**Table of calculated mean nearest-neighbour distances for crystals that contain lithium**

Calculations with LDA, carried out in Quantum ESPRESSO, provided the mean nearest-neighbour distances of the 11 crystals that contain lithium given in the table. The mean atomic mass depends only on the chemical formula and is therefore not a result of the calculations.

| crystal | mean nearest-neighbour distance (Å) | mean atomic mass (u) |
|---|---|---|
| NaLiO (half-Heusler) | 2.20 | 15.3 |
| LiAlSi (half-Heusler) | 2.53 | 20.7 |
| LiNbMnO4 (Imma) | 1.95 | 31.3 |
| LiGaSi (half-Heusler) | 2.50 | 34.9 |
| Li3Sb (P6_3/mmc) | 2.63 | 35.6 |
| LiAlPBr (R3m) | 2.33 | 36.2 |
| LiInSi (half-Heusler) | 2.65 | 49.9 |
| Li2PtSb (F-43m) | 2.69 | 82.7 |
| LiInTe2 (I-42d) | 2.69 | 94.2 |
| LiGa2AgTe4 (I-4) | 2.63 | 95.6 |
| LiPb (CsCl type) | 2.99 | 107.1 |

Of the crystals listed, LiPb has the largest mean nearest-neighbour distance (2.99 Å) and LiNbMnO4 the smallest mean nearest-neighbour distance (1.95 Å). Where the mean nearest-neighbour distance is larger, the mean atomic mass is mostly higher too. Counter to this tendency, the mean atomic mass of LiAlSi (20.7 u) is lower than that of LiAlPBr (36.2 u), even though the mean nearest-neighbour distance of LiAlSi is larger (2.53 Å vs 2.33 Å). Whether every one of these crystals can be synthesised cannot be determined from such calculations, and some are known only as hypothetical structures.